**Table of Young's modulus, formation energy and transverse speed of sound for crystals of space group R-3m that contain boron**

This table covers 11 crystals of space group R-3m that contain boron. For each crystal it gives the Young's modulus, formation energy and transverse speed of sound. The values come from calculations with PBE, run in GPAW.

| crystal | Young's modulus (GPa) | formation energy (eV/atom) | transverse speed of sound (km/s) |
|---|---|---|---|
| LuY2B6 | 364.03 | -0.61 | 4.9 |
| Zr2TaB6 | 521.69 | -0.92 | 5.3 |
| ZrTaB2 | 304.73 | -0.56 | 3.6 |
| NbMo2B6 | 419.71 | -0.46 | 4.8 |
| TaNb2B6 | 507.59 | -0.72 | 4.9 |
| TiMo2B6 | 453.73 | -0.58 | 5.3 |
| Ti2MoB6 | 547.26 | -0.84 | 6.5 |
| ZrTa2B6 | 514.46 | -0.79 | 4.6 |
| Nb2MoB6 | 465.15 | -0.59 | 5.2 |
| Y2MgB6 | 305.69 | -0.40 | 5.5 |
| Ta2NbB6 | 503.48 | -0.69 | 4.5 |

The highest formation energy belongs to Y2MgB6. The lowest formation energy belongs to Zr2TaB6. The table shows a tendency. The Young's modulus mostly falls as the formation energy grows. TiMo2B6 and LuY2B6 go against this tendency. The formation energy of TiMo2B6 is higher, at -0.58 eV/atom against -0.61 eV/atom. Yet its Young's modulus is higher, at 453.73 GPa against 364.03 GPa. The mean formation energy is -0.74 eV/atom for the 5 crystals that contain tantalum. It is -0.58 eV/atom for all other crystals.